The values in the table are not measured but calculated: transverse speed of sound and Young's modulus for 11 crystals of space group Pmmn, obtained with r2SCAN in the unnamed code.

| crystal | transverse speed of sound (km/s) | Young's modulus (GPa) |
|---|---|---|
| ScZrN2 | 5.532 | 428.1 |
| HfVN2 | 3.853 | 400.4 |
| HfTiN2 | 3.950 | 392.9 |
| VNi4Mo | 3.329 | 267.1 |
| VPdPt | 2.699 | 262.5 |
| CuIr | 2.373 | 241.0 |
| Ta2O5 | 2.903 | 174.6 |
| Nb2O5 | 3.525 | 150.0 |
| Gd4BiSbO4 | 2.057 | 90.8 |
| V2O5 | 3.211 | 89.0 |
| InBi | 1.296 | 40.9 |

On the whole, a higher Young's modulus goes with a higher transverse speed of sound in this table. A case that runs against it is VPdPt, whose Young's modulus of 262.5 GPa exceeds the 150.0 GPa of Nb2O5, while its transverse speed of sound of 2.699 km/s is lower than the value for Nb2O5, 3.525 km/s. Of the crystals in the table, ScZrN2 has the highest transverse speed of sound, 5.532 km/s, and InBi the lowest, 1.296 km/s. If we separate the 3 crystals that contain nitrogen from the rest, the mean transverse speed of sound is 4.445 km/s for the first group and 2.674 km/s for the second. The series V2O5 3.211 km/s, Nb2O5 3.525 km/s, Ta2O5 2.903 km/s shows that the transverse speed of sound need not vary steadily down a group.